### Table of formation energy and volume per atom for crystals of four elements

The following table collects the calculated formation energy and volume per atom of 13 crystals of four elements. The calculations were carried out in VASP at the PBEsol level. Mean atomic masses are included for reference. They are fixed by the formula and are not calculated quantities.

```
crystal       structure  formation energy (eV/atom)  volume per atom (Å³)  mean atomic mass (u)
RbKAl2Br8          Cmmm                      -1.374                  31.7                  68.1
AlGa3Cu4O8         C2/m                      -1.588                  10.7                  38.6
ZnSi2GeO6            R3                      -2.167                  12.3                  29.0
Cu7Ag4AuSn4       P-43m                       0.031                  15.8                  96.8
Zr2Ti2MoC5          R3m                      -0.717                  11.0                  43.4
AlB3Sb2N2            Cm                       0.085                  12.9                  41.4
Cs4GePb3Br12      Im-3m                      -1.361                  38.6                 109.2
Ta2NbSbO10           Cm                      -2.485                  13.8                  52.6
YAl4InN6           P3m1                      -1.128                  12.4                  33.0
Zr4Ti4Ag3Au        I4mm                      -0.157                  18.5                  89.7
SrCaTi2O6           R3m                      -3.251                  11.7                  31.9
MnNiPdGe          F-43m                      -0.221                  13.1                  73.2
Ta3NbRu4Sb4       P-43m                      -0.376                  19.1                 127.3
```

The largest volume per atom in the table belongs to Cs4GePb3Br12, with 38.6 Å³, and the smallest to AlGa3Cu4O8, with 10.7 Å³. A higher mean atomic mass goes, as a rule, with a larger volume per atom. A counterexample is provided by AlGa3Cu4O8 and ZnSi2GeO6. The mean atomic mass is 38.6 u for AlGa3Cu4O8 and 29.0 u for ZnSi2GeO6, so that of AlGa3Cu4O8 is higher. The volume per atom is 10.7 Å³ for AlGa3Cu4O8 and 12.3 Å³ for ZnSi2GeO6, so that of AlGa3Cu4O8 is smaller.